The following table summarises the density, mean nearest-neighbour distance and band gap of 12 crystals of space group Pm that contain oxygen, each calculated with PBE+D3(BJ) as implemented in VASP 6.6.1.

| crystal | density (g/cm³) | mean nearest-neighbour distance (Å) | band gap (eV) |
|---|---|---|---|
| AlGaAg2Se2O2 | 6.169 | 2.318 | 0.0 |
| Cd2Bi2BrClO4 | 6.913 | 2.279 | 2.8 |
| CdSn5O6 | 6.400 | 2.182 | 0.0 |
| ZnSn5O6 | 5.971 | 2.153 | 0.6 |
| CuSn5O6 | 6.063 | 2.125 | 0.0 |
| Mg2CdSn5O8 | 5.358 | 2.113 | 0.2 |
| ZnCd2SnO4 | 6.511 | 2.069 | 0.0 |
| MgZn2Sn3O6 | 5.367 | 2.033 | 1.5 |
| MgZnO2 | 4.214 | 1.975 | 1.7 |
| AlGa3C2O2 | 4.933 | 1.927 | 0.0 |
| Sb2AsPO8 | 4.626 | 1.699 | 3.0 |
| Li2H2SO | 1.694 | 1.415 | 3.5 |

The mean nearest-neighbour distance ranges from 1.415 Å for Li2H2SO to 2.318 Å for AlGaAg2Se2O2. Looking down the table, one sees that the mean nearest-neighbour distance mostly follows the density: crystals with a higher density usually have a larger mean nearest-neighbour distance. A comparison of ZnCd2SnO4 with ZnSn5O6 runs against this tendency: ZnCd2SnO4 has a higher density (6.511 g/cm³ against 5.971 g/cm³), and yet its mean nearest-neighbour distance, 2.069 Å, is smaller than the 2.153 Å of ZnSn5O6.